The table below covers 19 films with (010) faces. For each one it gives the surface energy and band gap as I computed them with PBEsol in GPAW with local orbitals.

```
crystal          crystal structure    film  surface energy (J/m²)  band gap (eV)
HfTiO4(010)                 P2_1/m   5.8 Å                   0.49           4.01
ZrHfO4(010)                     Pc  15.7 Å                   1.76           3.56
LiGaS2(010)                 Pna2_1   7.9 Å                   0.58           2.91
Zn2Cd3S5(010)                   Cm   4.0 Å                   0.47           2.47
Si2CN4(010)                 P2_1/m   5.5 Å                   1.14           2.22
Nb2O5(010)                    Pmmn   6.4 Å                   0.81           1.56
ScAlN2(010)                   Pmmn   6.5 Å                   1.31           1.11
CuBiS2(010)                   Pnma   5.8 Å                   0.60           0.73
BiSbTe4(010)                  C2/m   4.6 Å                   0.38           0.40
Cu2GeS3(010)                    Cc  16.7 Å                   0.60           0.38
Pb6Te3Se2S(010)               C2/m  19.9 Å                   0.48           0.37
ZrHfIn2(010)                P2_1/m   8.2 Å                   1.56           0.00
CoB(010)                      Cmcm  14.3 Å                   3.20           0.00
Pt2SiGe(010)                P2_1/m   5.5 Å                   1.63           0.00
PbBi(010)                   P2_1/m   4.5 Å                   0.35           0.00
GaAlSb2(010)                    Cm   5.5 Å                   0.33           0.00
Ge2BiSbTe5(010)                 Cm   9.1 Å                   0.29           0.00
Nb2VWO8(010)                  Cmm2   3.4 Å                   1.27           0.00
RuWP2(010)                  Pmn2_1   5.8 Å                   2.48           0.00
```

Of all the entries, CoB(010) comes out with the highest surface energy (3.20 J/m²), while the lowest surface energy belongs to Ge2BiSbTe5(010) (0.29 J/m²). I can't see any clear relation between the surface energy and the band gap in this table.